## Table of densities of states near the Fermi level for crystals of two elements

The table below lists the densities of states near the Fermi level of 12 crystals of two elements, calculated with PBE in FLEUR. The mean atomic mass follows from the formula, so it is not a calculated result.

| crystal | DOS within 0.2 eV of the Fermi level (states/eV per atom) | mean atomic mass (u) |
|---|---|---|
| CdHg3 (P6_3/mmc) | 0.268 | 179 |
| In2Pb (cubic Laves) | 0.503 | 146 |
| NaTl2 (P6/mmm) | 0.598 | 144 |
| In3Sn2 (C2/m) | 0.482 | 116 |
| TaAl (P4/mmm) | 0.394 | 104 |
| GeSn (rock salt) | 0.552 | 96 |
| NiMo (P2/m) | 0.889 | 77 |
| Al4Ni3 (C2/m) | 0.509 | 41 |
| Li5Sn2 (R-3m) | 0.174 | 39 |
| NiB (Cmcm) | 0.299 | 35 |
| Al4Cu (R-3m) | 0.376 | 34 |
| Cr3B4 (Immm) | 0.665 | 28 |

In this table, the mean atomic mass and the density of states near the Fermi level show no clear relation to each other. NiMo shows the highest density of states near the Fermi level in the table (0.889 states/eV per atom), while the lowest belongs to Li5Sn2 (0.174 states/eV per atom).